## Computed gap between filled and empty levels, change in volume per atom and maximum atomic spin moment for point defects in crystals that contain tantalum

The table holds 6 point defects in crystals that contain tantalum with their gap between filled and empty levels, change in volume per atom and maximum atomic spin moment, all calculated with HISS using the unnamed code.

```
crystal    crystal structure                      defect  gap between filled and empty levels (eV)  change in volume (%)  max. spin moment of an atom (μB)
YTaO4                   C2/c                      25% Mo                                      3.01                -0.257                               0.6
Ta2O5                   C2/c                    12.5% Ir                                      2.40                -0.896                               1.0
GdTaO4                  C2/c  Cl-doped, cell of 24 atoms                                      2.38                 5.706                               6.9
Ta2VO6              P4_2/mnm   S-doped, cell of 36 atoms                                      2.19                 2.845                               2.4
TaGaO4                  P2/c   P-doped, cell of 24 atoms                                      1.55                 6.425                               0.2
Ba2LaTaO6                R-3   P-doped, cell of 30 atoms                                      1.20                 3.959                               0.6
```

P-doped TaGaO4 has the largest change in volume per atom in the table (6.425 %), and Ta2O5 with 12.5% Ir has the smallest change in volume per atom (-0.896 %). Where the gap between filled and empty levels is larger, the change in volume per atom is usually smaller. The rule is not strict. I note YTaO4 with 25% Mo as an exception. Against Ta2O5 with 12.5% Ir, it has the larger gap between filled and empty levels (3.01 eV against 2.40 eV), while its change in volume per atom is larger (-0.257 % against -0.896 %).